The table that follows reports the change in volume per atom and distance to the site's neighbours of 12 bismuth-doped crystals that contain tellurium, each calculated with PBE in GPAW.

| crystal | crystal structure | defect | change in volume (%) | mean distance to neighbours (Å) |
|---|---|---|---|---|
| ZnTe | zinc blende | Bi-doped, cell of 32 atoms | 0.426 | 2.6786 |
| ZnCu5Te2S4 | P3m1 | Bi-doped, cell of 36 atoms | −0.413 | 2.7244 |
| ZnHgTeS | R3m | Bi-doped, cell of 28 atoms | 0.716 | 2.7267 |
| ZnCdTeSe | P3m1 | Bi-doped, cell of 36 atoms | 0.308 | 2.7307 |
| Cd5Te3Se2 | R3m | Bi-doped, cell of 30 atoms | 0.486 | 2.8610 |
| GeTe | R3m | Bi-doped, cell of 32 atoms | −0.510 | 2.8904 |
| Te5Se | P2 | Bi-doped, cell of 24 atoms | 0.063 | 3.0058 |
| ZnCd2HgTe4 | I-4 | Bi-doped, cell of 32 atoms | 2.592 | 3.0648 |
| Sn2TeSe | R-3m | Bi-doped, cell of 28 atoms | 1.659 | 3.1147 |
| TaTe4 | Cccm | Bi-doped, cell of 30 atoms | 3.798 | 3.1674 |
| SnPbTeS | R3m | Bi-doped, cell of 28 atoms | −2.002 | 3.1718 |
| PbTe | rock salt | Bi-doped, cell of 32 atoms | −0.243 | 3.2178 |

Sorting the crystals by distance to the site's neighbours brings no visible order to their change in volume per atom.